I calculated the formation energy and net spin moment per atom of 9 crystals that contain manganese with PBEsol, using VASP, and the values are collected in the table below. Unlike the other columns, the mean atomic mass needs no calculation. The formula determines it.

| crystal | mean atomic mass (u) | formation energy (eV/atom) | net moment per atom (μB) |
|---|---|---|---|
| Rb2MnF4 (I4/mmm) | 43 | −2.60 | 0.000 |
| MnTlF4 (P-43m) | 56 | −1.96 | 0.000 |
| MnCoAg2O4 (P-6m2) | 49 | −1.02 | 0.276 |
| MnZn2S3 (I-4m2) | 47 | −0.72 | 0.000 |
| MnCoSi (Pnma) | 47 | −0.49 | 1.080 |
| Mn3FeCo4B4 (Amm2) | 42 | −0.37 | 0.757 |
| MnFe3Co4B4 (Amm2) | 42 | −0.35 | 0.810 |
| Mn2NiPd (P4/mmm) | 69 | −0.01 | 2.161 |
| MnW3 (R-3m) | 152 | 0.11 | 0.300 |

There is a loose tendency for crystals with a higher formation energy to have a larger net spin moment per atom too. An exception I noticed is MnW3: its formation energy of 0.11 eV/atom is above the −0.49 eV/atom of MnCoSi, but its net spin moment per atom, 0.300 μB, is smaller than the 1.080 μB I get for MnCoSi.